Calculations with PBE, performed in VASP, yield the degree of spin polarisation near the Fermi level, density of states near the Fermi level and maximum atomic spin moment of the 8 crystals of space group I4mm that contain oxygen listed below. Mean atomic masses are included for reference. They are fixed by the formula and are not calculated quantities.

| crystal | degree of spin polarisation (%) | DOS within 0.2 eV of the Fermi level (states/eV per atom) | max. spin moment of an atom (μB) | mean atomic mass (u) |
|---|---|---|---|---|
| NaYVO4 | 88 | 0.5 | 0.8 | 32 |
| SrMgVO4 | 84 | 0.3 | 0.8 | 32 |
| KLaCrO4 | 100 | 0.7 | 1.9 | 42 |
| KLaMoO4 | 47 | 0.3 | 1.1 | 48 |
| LaYMnO4 | 64 | 0.4 | 3.2 | 50 |
| SmYCuO4 | 88 | 0.8 | 4.9 | 52 |
| LaNdCuO4 | 90 | 0.8 | 2.7 | 59 |
| PrInPdO4 | 87 | 0.6 | 1.7 | 61 |

The highest degree of spin polarisation near the Fermi level in the table belongs to KLaCrO4, with 100 %, and the lowest to KLaMoO4, with 47 %. Crystals with a higher density of states near the Fermi level tend to have a higher degree of spin polarisation near the Fermi level as well. A counterexample is provided by SmYCuO4 and KLaCrO4. The density of states near the Fermi level is 0.8 states/eV per atom for SmYCuO4 and 0.7 states/eV per atom for KLaCrO4, so that of SmYCuO4 is higher. The degree of spin polarisation near the Fermi level is 88 % for SmYCuO4 and 100 % for KLaCrO4, so that of SmYCuO4 is lower.